For 6 point defects in crystals that contain scandium, the table reports distance to the site's neighbours, change in volume per atom and maximum gap near the Fermi level. All entries come from PBE calculations run in the unnamed code.

\begin{tabular}{lrrrrr}
\hline
crystal & crystal structure & defect & mean distance to neighbours (Å) & change in volume (\%) & max. gap near the Fermi level (eV) \\
\hline
Y2ScInN4 & I-4m2 & O-doped, cell of 32 atoms & 2.437 & -0.1 & 0.9 \\
YSc4InN6 & C2 & C-doped, cell of 36 atoms & 2.328 & 0.7 & 0.5 \\
Sc5InN6 & P2/m & C-doped, cell of 24 atoms & 2.286 & 1.0 & 0.3 \\
Sc7InN8 & C2/m & 6.25\% C & 2.284 & 0.7 & 0.3 \\
ScAlIn2N4 & P-42m & 12.5\% Cd & 2.248 & 0.3 & 1.1 \\
Sc4AlInN6 & C2/m & Ti-doped, cell of 24 atoms & 2.157 & -1.8 & 0.7 \\
\hline
\end{tabular}

Among all entries, C-doped Sc5InN6 shows the largest change in volume per atom (1.0 %) and Ti-doped Sc4AlInN6 the smallest (-1.8 %). In general, a larger maximum gap near the Fermi level goes with a smaller change in volume per atom in this table. For ScAlIn2N4 with 12.5% Cd (maximum gap near the Fermi level 1.1 eV, change in volume per atom 0.3 %) and Ti-doped Sc4AlInN6 (maximum gap near the Fermi level 0.7 eV, change in volume per atom -1.8 %), the tendency fails: the larger maximum gap near the Fermi level belongs to ScAlIn2N4 with 12.5% Cd, yet its change in volume per atom is larger.